Computed longitudinal speed of sound, minimum optical phonon frequency, mean nearest-neighbour distance and Debye temperature for crystals of space group Pmm2

Here are 12 crystals of space group Pmm2, each with its longitudinal speed of sound, minimum optical phonon frequency, mean nearest-neighbour distance and Debye temperature. The numbers come from calculations with MACE-MPA-0, run in MACE 0.3.16.

```
crystal      longitudinal speed of sound (km/s)  min. optical phonon at Γ (cm⁻¹)  mean nearest-neighbour distance (Å)  elastic Debye temperature (K)
AlAg6As                                   3.506                            53.69                                 2.88                         191.79
ScHf2Nb                                   4.090                            37.34                                 3.03                         235.65
FeCo2Pd3                                  5.136                            72.42                                 2.58                         365.26
ScTaAlGa                                  5.151                            74.11                                 2.82                         367.03
Ti7CoCu8                                  5.515                            79.06                                 2.55                         376.50
MnFe2Ni5Pd4                               5.467                            85.75                                 2.57                         415.02
CoNi6Pd                                   5.768                           122.47                                 2.48                         436.70
ZrHf2NbN4                                 6.258                            58.82                                 2.23                         472.76
FeCo2Ni4Cu                                6.022                           142.01                                 2.49                         485.82
Hf2TiNbSi8                                6.728                            78.51                                 2.54                         525.04
VWCN                                      6.535                           146.49                                 2.12                         529.84
TiNbV2Si8                                 7.578                            90.17                                 2.48                         616.49
```

Crystals with a higher minimum optical phonon frequency tend to have a higher Debye temperature as well. The tendency does not hold for Ti7CoCu8 and ZrHf2NbN4. Of the two, Ti7CoCu8 has the higher minimum optical phonon frequency, at 79.06 cm⁻¹ compared with 58.82 cm⁻¹. But its Debye temperature of 376.50 K is lower than the 472.76 K of ZrHf2NbN4. Crystals that contain nickel number 3 here. They have a mean minimum optical phonon frequency of 116.74 cm⁻¹, while the others have one of 76.73 cm⁻¹. At the top of the minimum optical phonon frequency scale sits VWCN, with 146.49 cm⁻¹. At the bottom sits ScHf2Nb, with 37.34 cm⁻¹.